The table lists the density and band gap of 10 crystals that contain sulfur, calculated with vdW-DF3-opt2 in Quantum ESPRESSO.

| crystal | density (g/cm³) | band gap (eV) |
|---|---|---|
| Zn2BeS3 (Imm2) | 3.71 | 2.787 |
| GaAuS2 (I-42d) | 6.44 | 0.000 |
| BeAg2GeS4 (I-42m) | 4.52 | 0.580 |
| ZrHfS4 (P-3m1) | 4.99 | 0.711 |
| Al2W2S5O3 (Imm2) | 5.74 | 0.000 |
| LaSO (Cmce) | 5.36 | 1.432 |
| GaWS4 (C2/m) | 5.67 | 0.000 |
| SnS2 (P4_2/nmc) | 3.96 | 0.698 |
| GaCuS2 (I-42d) | 4.39 | 0.665 |
| NaGaS2 (I-42d) | 2.88 | 2.440 |

Crystals with a larger band gap tend to have a lower density. The trend does not hold for LaSO relative to GaCuS2. The band gap is larger for LaSO (1.432 eV) than for GaCuS2 (0.665 eV), while the density is higher for LaSO (5.36 g/cm³) than for GaCuS2 (4.39 g/cm³). Among these crystals, the density is highest for GaAuS2 (6.44 g/cm³) and lowest for NaGaS2 (2.88 g/cm³).